The band gap and effective hole mass below were calculated for 7 crystals of space group Pm-3m with PBE, using PySCF. The geometries come from an earlier relaxation with PBEsol. Mean atomic masses are fixed by the formulas and need no calculation.

```
crystal   mean atomic mass (u)  band gap (eV)  hole mass (mₑ)
BaPb3Te4                158.67            0.7            0.11
Ba3PbSe4                116.88            1.5            0.20
Ba4TeSe3                114.23            1.8            0.35
Ca3AsN                   41.83            0.6            0.20
Ca3PCl3                  36.79            1.8            0.42
Ca3PH3                   22.03            2.2            1.74
Na3LiH4                   9.99            3.7            1.01
```

Effective hole mass ranges from 0.11 mₑ for BaPb3Te4 to 1.74 mₑ for Ca3PH3. By and large, the crystals with the higher mean atomic mass are those with the smaller effective hole mass. Compare Ba4TeSe3 with Ca3AsN. With 114.23 u, Ba4TeSe3 has the higher mean atomic mass (against 41.83 u), yet its effective hole mass of 0.35 mₑ is larger than the 0.20 mₑ of Ca3AsN. The 3 entries that contain barium average 0.22 mₑ in effective hole mass, against 0.84 mₑ for all other entries.